Below are the band gap, ionisation energy and electron affinity of 8 films with (10-10) faces, each obtained from an rSCAN calculation in VASP 6.6.1. The structures used here were first relaxed with PBEsol.

| crystal | crystal structure | film | band gap (eV) | ionisation energy (eV) | electron affinity (eV) |
|---|---|---|---|---|---|
| AgCl(10-10) | wurtzite | 10.9 Å | 1.9 | 6.7 | 4.8 |
| YF3(10-10) | P-3m1 | 17.0 Å | 8.0 | 9.5 | 1.5 |
| GaAs(10-10) | wurtzite | 13.8 Å | 1.2 | 5.2 | 4.0 |
| AlN(10-10) | wurtzite | 5.4 Å | 3.0 | 6.0 | 3.0 |
| Al5GaN6(10-10) | – | 9 Å, Al at the surface | 3.3 | 6.1 | 2.8 |
| CdSe(10-10) | wurtzite | 7.5 Å | 1.7 | 6.0 | 4.3 |
| Sc2Al3GaN6(10-10) | – | 9 Å, Sc at the surface | 2.4 | 4.0 | 1.6 |
| Al3GaIn2N6(10-10) | – | 9 Å, In at the surface | 1.5 | 5.3 | 3.8 |

Range of the band gap: from 1.2 eV for GaAs(10-10) to 8.0 eV for YF3(10-10). A larger electron affinity mostly goes with a smaller band gap in this table. Compare AgCl(10-10) and GaAs(10-10): electron affinity 4.8 eV against 4.0 eV, band gap 1.9 eV against 1.2 eV. Despite the larger electron affinity, AgCl(10-10) has the larger band gap.